The effective electron mass and density reported here for 16 crystals that contain lead are calculated values. I obtained them with r2SCAN, as implemented in the unnamed plane-wave code, and list them in the table.

| crystal | structure | electron mass (mₑ) | density (g/cm³) |
|---|---|---|---|
| K2PbO3 | Cmcm | 0.49 | 4.9 |
| Cs3RbPb4Br12 | Pm | 0.69 | 5.0 |
| TlPbI3 | Cmcm | 0.37 | 6.2 |
| HgPbS2 | P-4m2 | 0.28 | 6.4 |
| Sr2ZrPbO6 | I4/m | 0.40 | 6.6 |
| CaPb3F8 | Pm-3m | 1.86 | 6.9 |
| BaZr2PbO6 | Fm-3m | 0.39 | 7.1 |
| La2PbO4 | Cmcm | 0.65 | 7.3 |
| ZrPbBi2O6 | Pmm2 | 0.57 | 7.7 |
| Pb4Te2SeS | P4/mmm | 0.18 | 7.8 |
| LaTaPb2O6 | Pmm2 | 0.41 | 7.9 |
| PbZrO3 | cubic perovskite | 0.29 | 8.0 |
| Cu2PbO2 | I4_1/amd | 0.37 | 8.1 |
| Sn2Pb2N3F3 | Pmmm | 0.18 | 8.5 |
| ZrSnPb2O6 | P4/mmm | 0.30 | 8.6 |
| CuPb2TeO6 | I4/m | 1.59 | 9.0 |

In this table I find no clear relation between the effective electron mass and the density.